The table below lists the volume per atom and formation energy of 13 crystals of three elements, all calculated with PBEsol in GPAW.

| crystal | structure | volume per atom (Å³) | formation energy (eV/atom) |
|---|---|---|---|
| TaNb2N3 | Amm2 | 10.618 | -1.3542 |
| Zr3HfN4 | Pm-3m | 11.654 | -1.9488 |
| NaNbO3 | P4/mbm | 11.803 | -2.5689 |
| Ni2SiGe | Pmn2_1 | 12.496 | -0.4754 |
| Fe3Ni3Se4 | Cm | 15.710 | -0.0728 |
| Ti3Ta2Si | P6_3/mmc | 15.903 | -0.1827 |
| LiIn2Ru | Heusler | 16.539 | -0.1725 |
| HfTiF6 | Fm-3m | 16.858 | -3.3610 |
| Zr6TeSe5 | P-62m | 19.861 | -1.3251 |
| HfTiS4 | Cmmm | 20.605 | -1.3490 |
| Mg3ZnS4 | Cm | 21.691 | -1.2675 |
| CaLiPb | P-6m2 | 25.118 | -0.5207 |
| SrCd2S3 | Cmmm | 25.123 | -0.8618 |

Looking down the column, Fe3Ni3Se4 has the highest formation energy in the table (-0.0728 eV/atom), while HfTiF6 has the lowest (-3.3610 eV/atom). Within this table, knowing the volume per atom of a crystal does not help to predict its formation energy in any clear way.